## Table of formation energy, Fermi velocity, mean nearest-neighbour distance and density of states near the Fermi level for crystals of two elements

The formation energy, Fermi velocity, mean nearest-neighbour distance and density of states near the Fermi level of 15 crystals of two elements were obtained from PBE+SOC calculations run in VASP 6.6.1, and the results are tabulated here.

| crystal | structure | formation energy (eV/atom) | mean Fermi velocity (×10⁵ m/s) | mean nearest-neighbour distance (Å) | DOS within 0.2 eV of the Fermi level (states/eV per atom) |
|---|---|---|---|---|---|
| AgMo3 | Cu3Au type | 0.412 | 6.045 | 2.823 | 0.64 |
| Nb3Ag | Cu3Au type | 0.245 | 3.593 | 2.946 | 1.35 |
| NbRu | Cmmm | -0.042 | 4.444 | 2.672 | 1.29 |
| WN | WC type | -0.080 | 6.479 | 2.199 | 0.54 |
| NbRu | CsCl type | -0.133 | 3.178 | 2.754 | 1.65 |
| NbRu | P4/mmm | -0.160 | 4.391 | 2.762 | 1.24 |
| VRu | CsCl type | -0.215 | 2.907 | 2.601 | 1.64 |
| In2Au | antifluorite | -0.250 | 11.072 | 2.889 | 0.36 |
| GaRu | CsCl type | -0.260 | 4.531 | 2.623 | 0.94 |
| WP | WC type | -0.373 | 6.417 | 2.465 | 0.40 |
| In2Pt | antifluorite | -0.448 | 10.342 | 2.802 | 0.40 |
| TiRu | CsCl type | -0.738 | 7.012 | 2.668 | 0.27 |
| HfRu | CsCl type | -0.787 | 6.814 | 2.808 | 0.22 |
| TiN | rock salt | -1.724 | 6.896 | 2.126 | 0.43 |
| HfN | rock salt | -1.738 | 10.468 | 2.267 | 0.31 |

- No crystal in the table had a density of states near the Fermi level above that of NbRu (CsCl type), which was 1.65 states/eV per atom, or below that of HfRu, which was 0.22 states/eV per atom.
- In most cases, a higher density of states near the Fermi level went with a lower Fermi velocity.
- The tendency did not hold for In2Au and HfRu. In2Au had a density of states near the Fermi level of 0.36 states/eV per atom and a Fermi velocity of 11.072 ×10⁵ m/s, while HfRu had 0.22 states/eV per atom and 6.814 ×10⁵ m/s, so the higher density of states near the Fermi level came with the higher Fermi velocity.
- A mean density of states near the Fermi level of 1.38 states/eV per atom was found for the 4 crystals that contain niobium, compared with 0.56 states/eV per atom for the remaining ones.